Calculated elastic constant C44 and linear thermal expansion coefficient at 300 K for crystals with the Heusler structure that contain nickel

The following table holds calculated values of the elastic constant C44 and linear thermal expansion coefficient at 300 K for 19 crystals with the Heusler structure that contain nickel. The calculations were done with PET-OMAD-S in UPET 0.3.1.

\begin{tabular}{lrr}
\hline
crystal & C44 (GPa) & linear thermal expansion at 300 K (×10⁻⁶/K) \\
\hline
Al2NiRu & 119 & 9.6 \\
Al2NiMo & 65 & 11.6 \\
HfAlNi2 & 52 & 11.7 \\
TiAlNi2 & 98 & 12.7 \\
TaInNi2 & 90 & 12.8 \\
ZrAlNi2 & 36 & 13.5 \\
ZrInNi2 & 73 & 13.5 \\
ScInNi2 & 75 & 13.9 \\
HfGaNi2 & 45 & 14.1 \\
TiGaNi2 & 95 & 14.4 \\
ScGaNi2 & 65 & 14.6 \\
HfNi2Sn & 75 & 14.7 \\
Ni2AgSn & 80 & 14.8 \\
MgInNi2 & 83 & 15.8 \\
AlGaNi2 & 102 & 16.2 \\
MgNi2Sn & 83 & 16.3 \\
ZrNi2Sn & 67 & 16.4 \\
LuNi2Sn & 51 & 16.9 \\
Al2NiCu & 98 & 17.0 \\
\hline
\end{tabular}

No clear relation between the linear thermal expansion coefficient at 300 K and the elastic constant C44 can be seen in this table. The largest linear thermal expansion coefficient at 300 K in the table is found for Al2NiCu (17.0 ×10⁻⁶/K), and the smallest for Al2NiRu (9.6 ×10⁻⁶/K).